Outward shift of the neighbours and maximum shift of a host atom for a set of point defects in crystals that contain molybdenum

For 9 point defects in crystals that contain molybdenum, the outward shift of the neighbours and maximum shift of a host atom were computed with PET-OMat-S+D3(BJ), using UPET 0.3.1. The results are given in the table.

```json
[
  {"crystal": "MoTeS", "crystal structure": "P-3m1", "defect": "Te vacancy (site 1 of 2), cell of 35 atoms", "mean outward shift of neighbours (Å)": -0.08, "max. shift of a host atom (Å)": 0.09},
  {"crystal": "MoS2", "crystal structure": "P6_3/mmc", "defect": "S vacancy, cell of 23 atoms", "mean outward shift of neighbours (Å)": 0.00, "max. shift of a host atom (Å)": 0.06},
  {"crystal": "WMoTeS3", "crystal structure": "P3m1", "defect": "Mo-on-W antisite, cell of 24 atoms", "mean outward shift of neighbours (Å)": 0.00, "max. shift of a host atom (Å)": 0.01},
  {"crystal": "WMo3Se8", "crystal structure": "P-6m2", "defect": "W-on-Mo antisite (site 1 of 2), cell of 48 atoms", "mean outward shift of neighbours (Å)": 0.00, "max. shift of a host atom (Å)": 0.01},
  {"crystal": "Mo3TeSeS4", "crystal structure": "Cm", "defect": "Se-on-S antisite (site 2 of 4), cell of 27 atoms", "mean outward shift of neighbours (Å)": 0.01, "max. shift of a host atom (Å)": 0.03},
  {"crystal": "WMoTeSe3", "crystal structure": "P3m1", "defect": "Se vacancy (site 6 of 6), cell of 35 atoms", "mean outward shift of neighbours (Å)": 0.04, "max. shift of a host atom (Å)": 0.11},
  {"crystal": "Mo4Te3S5", "crystal structure": "P3m1", "defect": "S vacancy (site 4 of 5), cell of 35 atoms", "mean outward shift of neighbours (Å)": 0.07, "max. shift of a host atom (Å)": 0.22},
  {"crystal": "Mo2Se3S", "crystal structure": "P3m1", "defect": "S-on-Mo antisite (next to 3 S and 3 Se), cell of 24 atoms", "mean outward shift of neighbours (Å)": 0.07, "max. shift of a host atom (Å)": 0.10},
  {"crystal": "Mo2TeSeS2", "crystal structure": "P3m1", "defect": "Te-on-Mo antisite (next to 6 S), cell of 24 atoms", "mean outward shift of neighbours (Å)": 0.15, "max. shift of a host atom (Å)": 0.16}
]
```

Crystals with a larger maximum shift of a host atom mostly have a larger outward shift of the neighbours as well, though this is a tendency and not a strict rule. The Te vacancy in MoTeS and the Mo-on-W antisite in WMoTeS3 go against this trend. The Te vacancy in MoTeS has the larger maximum shift of a host atom of the two (0.09 Å against 0.01 Å), yet its outward shift of the neighbours (-0.08 Å) is smaller than that of the Mo-on-W antisite in WMoTeS3 (0.00 Å).